For 11 crystals of two elements, the volume per atom, longitudinal speed of sound and Debye temperature were calculated with WC using SIESTA, and the results are collected below.

```
crystal     structure  volume per atom (Å³)  longitudinal speed of sound (km/s)  elastic Debye temperature (K)
AuSn        NiAs type                  23.0                               3.091                         145.46
CsBr        CsCl type                  37.6                               2.585                         148.39
CuSn4            Ccce                  23.9                               3.392                         184.03
Zn2Ge    antifluorite                  17.5                               3.861                         214.24
GeSn            P-3m1                  29.4                               3.809                         217.50
InAs      zinc blende                  28.7                               4.083                         237.09
SiSn3           P-4m2                  31.2                               4.068                         241.11
CuO          P4_2/mmc                  10.7                               5.602                         262.36
SiGe3           P-4m2                  22.6                               5.543                         385.17
Si7C            P-43m                  17.4                               8.992                         676.32
AlF3        ReO3 type                  11.9                               8.951                         762.47
```

The highest longitudinal speed of sound in the table belongs to Si7C (8.992 km/s), the lowest longitudinal speed of sound to CsBr (2.585 km/s). Across the table, a higher Debye temperature and a higher longitudinal speed of sound generally occur together. Exceptions exist. One is CsBr, whose Debye temperature of 148.39 K is higher than the 145.46 K of AuSn, while its longitudinal speed of sound of 2.585 km/s is lower than the 3.091 km/s of AuSn. Averaged over the 4 crystals that contain tin, the longitudinal speed of sound is 3.590 km/s, against 5.660 km/s for the rest.